Calculated data: densities of states near the Fermi level of 7 crystals of space group P4/mbm. Method: HSE06. Program: the unnamed code. Relaxation of the structures was done earlier, with r2SCAN. Unlike the other columns, the mean atomic mass is derived from the formula.

```
crystal   mean atomic mass (u)  DOS within 0.2 eV of the Fermi level (states/eV per atom)
Ta3B2                      113                                                       0.21
Zr2TaGe2                   102                                                       0.31
Ti2IrSi2                    69                                                       0.32
Nb3B2                       60                                                       0.22
Zr2TiSi2                    57                                                       0.63
V3B2                        35                                                       0.25
Sc2AlSi2                    35                                                       0.25
```

The density of states near the Fermi level of Zr2TiSi2 is 0.63 states/eV per atom, the highest here. The density of states near the Fermi level of Ta3B2 is 0.21 states/eV per atom, the lowest here. Density of states near the Fermi level says little about mean atomic mass in this set. No clear pattern shows. Split the table by whether the crystals contain silicon. The 3 that do have a mean density of states near the Fermi level of 0.40 states/eV per atom. The others average 0.25 states/eV per atom. For V3B2 0.25 states/eV per atom, Nb3B2 0.22 states/eV per atom, Ta3B2 0.21 states/eV per atom, only one element differs, going down its group. Each step lowers the density of states near the Fermi level.